**The ionisation energy, electron affinity and band gap of films that contain magnesium**

The calculations cover 10 films that contain magnesium. They were run with HSE06@PBE in GPAW. The table collects the resulting ionisation energy, electron affinity and band gap. The atomic positions and cells had already been relaxed with r2SCAN.

| crystal | crystal structure | film | ionisation energy (eV) | electron affinity (eV) | band gap (eV) |
|---|---|---|---|---|---|
| KMgBi(100) | P4/nmm | 12.2 Å | 3.830 | 2.93 | 0.90 |
| MgAl2C2(10-11) | P-3m1 | 5.2 Å | 4.074 | 2.06 | 2.01 |
| Mg3P2(111) | Pn-3m | 13.8 Å | 4.622 | 2.56 | 2.06 |
| MgTe2(110) | Pa-3 | 5.0 Å | 5.459 | 3.70 | 1.76 |
| MgCdS2(11-20) | R-3m | 11.4 Å | 5.804 | 3.99 | 1.82 |
| MgZn2Te3(11-20) | P3m1 | 4.4 Å | 6.087 | 2.75 | 3.34 |
| MgHgSe2(11-20) | R3m | 6.4 Å | 6.176 | 3.95 | 2.23 |
| MgSiN2(010) | Pna2_1 | 9.7 Å | 6.385 | 2.13 | 4.25 |
| MgZn4S5(100) | Imm2 | 5.7 Å | 6.848 | 3.11 | 3.73 |
| MgZnO2(010) | Cm | 4.9 Å | 7.014 | 3.15 | 3.86 |

The range of the band gap runs from 0.90 eV for KMgBi(100) to 4.25 eV for MgSiN2(010). The ionisation energy and the band gap tend to go together. A higher ionisation energy mostly comes with a larger band gap.

An exception appears with MgTe2(110) and MgAl2C2(10-11). Of the two, MgTe2(110) has the higher ionisation energy: 5.459 eV versus 4.074 eV. Its band gap, however, is smaller: 1.76 eV versus 2.01 eV. We see the same break with MgCdS2(11-20) and Mg3P2(111). For MgCdS2(11-20), the ionisation energy is 5.804 eV. For Mg3P2(111), it is 4.622 eV. So MgCdS2(11-20) has the higher ionisation energy of the two. Still, its band gap is smaller: 1.82 eV for MgCdS2(11-20) and 2.06 eV for Mg3P2(111). Consider the 3 crystals that contain zinc. Their band gap averages 3.64 eV. For all other crystals, the average is 2.15 eV.